Below: band gaps for 11 crystals that contain selenium, as calculated with LDA in VASP. Unlike the other columns, the mean atomic mass followed directly from the formula.

```
crystal   structure  band gap (eV)  mean atomic mass (u)
Ni3Se4         C2/m            0.0                    70
Nb4GaSe8      F-43m            0.0                    83
InSe2        P4/nmm            0.0                    91
PbSe2      fluorite            0.0                   122
InSe          P-6m2            0.2                    97
InSe       P6_3/mmc            0.3                    97
Sn4SeS3          Pm            0.6                    81
GaSe       P6_3/mmc            0.9                    74
CaSe      NiAs type            1.9                    60
Na3SeI        Pm-3m            2.2                    55
MgSe       wurtzite            2.5                    52
```

Mean band gap: 0.2 eV for the 3 crystals that contain indium, 1.0 eV for the others. A larger band gap tended to go with a lower mean atomic mass in this table. InSe (P6_3/mmc) and Ni3Se4 were one exception. Although InSe (P6_3/mmc) had the larger band gap (0.3 eV, against 0.0 eV for Ni3Se4), its mean atomic mass of 97 u was higher than the 70 u of Ni3Se4. InSe (P-6m2) and Nb4GaSe8 also went against the trend. InSe (P-6m2) had the larger band gap of the two (0.2 eV against 0.0 eV), but its mean atomic mass was higher, at 97 u against 83 u for Nb4GaSe8.